## Results for crystals of three elements: volume per atom and density

Using UPET 0.3.1 at the PET-OMAD-S level, I obtained the volume per atom and density of 19 crystals of three elements, as listed below. I obtained the mean atomic mass from the formula of each crystal, not from the calculations.

| crystal | mean atomic mass (u) | volume per atom (Å³) | density (g/cm³) |
|---|---|---|---|
| Al5BN6 (P3m1) | 19.1 | 9.8 | 3.261 |
| LuGaO3 (P6_3/mmc) | 58.5 | 11.9 | 8.155 |
| Ti8CN3 (C222) | 36.4 | 12.5 | 4.827 |
| Li2HCl (P4/mmm) | 12.6 | 13.5 | 1.552 |
| Al3PtRh2 (Cmmm) | 80.3 | 13.5 | 9.871 |
| MgCN2 (I-42d) | 16.1 | 13.8 | 1.933 |
| W3Si4Ge2 (I4/mmm) | 89.9 | 13.9 | 10.755 |
| NbV2As (Ama2) | 67.4 | 14.1 | 7.925 |
| Ti2Al5W (Pmm2) | 51.8 | 15.3 | 5.609 |
| NbWMo2 (F-43m) | 117.2 | 15.9 | 12.238 |
| AgTeSe2 (I4/mmm) | 98.4 | 22.7 | 7.188 |
| Ga2In5P7 (R3m) | 66.5 | 23.9 | 4.619 |
| La2SiGe (Amm2) | 94.6 | 25.7 | 6.124 |
| AgInTe2 (C2/m) | 119.5 | 26.1 | 7.597 |
| Si5Ge3Sn4 (Cm) | 69.4 | 27.4 | 4.213 |
| Ca3AsP (Pm-3m) | 45.2 | 30.8 | 2.441 |
| Bi4Sb3As (R3m) | 159.5 | 31.3 | 8.467 |
| Sn2SbI (P-6m2) | 121.5 | 32.7 | 6.173 |
| Rb3LiI4 (Pm-3m) | 96.4 | 44.4 | 3.604 |

I find the largest volume per atom for Rb3LiI4 (44.4 Å³) and the smallest for Al5BN6 (9.8 Å³). In most cases, the crystal with the larger volume per atom also has the higher mean atomic mass.

The tendency does not hold for Ca3AsP and W3Si4Ge2: although the volume per atom of Ca3AsP (30.8 Å³) is larger than that of W3Si4Ge2 (13.9 Å³), the mean atomic mass of Ca3AsP (45.2 u) is lower than that of W3Si4Ge2 (89.9 u). Comparing Si5Ge3Sn4 with NbWMo2 gives another exception: although Si5Ge3Sn4 has the larger volume per atom, 27.4 Å³ against 15.9 Å³, its mean atomic mass (69.4 u) is lower than that of NbWMo2 (117.2 u). Although MgCN2 and W3Si4Ge2 have nearly equal volumes per atom, 13.8 Å³ and 13.9 Å³, their mean atomic masses of 16.1 u and 89.9 u are clearly different. The 3 crystals that contain nitrogen have a mean volume per atom of 12.0 Å³. For the others the mean is 22.7 Å³.